### Crystals of space group Amm2: band gaps

Values of band gaps for 8 crystals of space group Amm2 are given below. They were calculated with Quantum ESPRESSO at the AM05 level. Before these calculations, all structures had been relaxed with PBE. Unlike the other columns, the mean atomic mass follows directly from the formula.

| crystal | band gap (eV) | mean atomic mass (u) |
|---|---|---|
| Li2TaNbO6 | 3.370 | 38.4 |
| WMoO6 | 1.555 | 47.0 |
| Ta2NbVO10 | 1.887 | 47.6 |
| GeSnO3 | 0.886 | 47.9 |
| Sr2HfTiO6 | 2.768 | 49.8 |
| Ba2ScTaO6 | 1.585 | 59.7 |
| Ta2NbCN2 | 0.000 | 82.5 |
| Ba3Mg2Hf3Sb10 | 0.000 | 123.0 |

In most cases, the crystal with the higher mean atomic mass has the smaller band gap. The tendency does not hold for Sr2HfTiO6 and WMoO6. Here Sr2HfTiO6 has the higher mean atomic mass, 49.8 u against 47.0 u, but a larger band gap, 2.768 eV against 1.555 eV.